Niobium-doped crystals that contain nitrogen: distance to the site's neighbours, density of states near the Fermi level and substitution energy

A table of 7 niobium-doped crystals that contain nitrogen is given below, with the distance to the site's neighbours, density of states near the Fermi level and substitution energy of each. These quantities were computed with PBEsol, and VASP 6.6.1 was used for the calculations.

| crystal | crystal structure | defect | mean distance to neighbours (Å) | DOS within 0.4 eV of the Fermi level (states/eV per atom) | substitution energy (eV) |
|---|---|---|---|---|---|
| Ta4CN | P-3m1 | Nb-doped, cell of 24 atoms | 2.1810 | 0.4 | 0.10 |
| Ti2CrN3 | P-3m1 | Nb-doped, cell of 24 atoms | 2.1204 | 0.5 | −1.18 |
| WMoN2 | Pmm2 | Nb-doped, cell of 32 atoms | 2.1859 | 0.5 | −1.75 |
| HfTi2CN2 | P3m1 | Nb-doped, cell of 24 atoms | 2.2100 | 0.4 | 0.97 |
| HfTiN2 | P4/mmm | Nb-doped, cell of 32 atoms | 2.1946 | 0.4 | 1.31 |
| TaMo3N4 | P-6m2 | Nb-doped, cell of 32 atoms | 2.1810 | 0.3 | −0.07 |
| ZrTiTa2N4 | Pmm2 | Nb-doped, −1% biaxial strain in the (001) plane, cell of 32 atoms | 2.1860 | 0.3 | 0.90 |

Of all crystals in the table, Nb-doped HfTiN2 has the highest substitution energy, 1.31 eV, while Nb-doped WMoN2 has the lowest substitution energy, −1.75 eV. As a rule, crystals with a larger distance to the site's neighbours are seen to have a higher substitution energy as well, although there are exceptions. The trend does not hold everywhere. Compared with Nb-doped Ta4CN, Nb-doped WMoN2 has a larger distance to the site's neighbours (2.1859 Å against 2.1810 Å), but its substitution energy is lower (−1.75 eV against 0.10 eV). Nb-doped WMoN2 and Nb-doped ZrTiTa2N4 have nearly the same distance to the site's neighbours, 2.1859 Å and 2.1860 Å, but clearly different values of substitution energy: −1.75 eV for Nb-doped WMoN2 and 0.90 eV for Nb-doped ZrTiTa2N4. If only the 4 crystals that contain titanium are considered, a mean substitution energy of 0.50 eV is obtained, compared with −0.57 eV for the remaining crystals.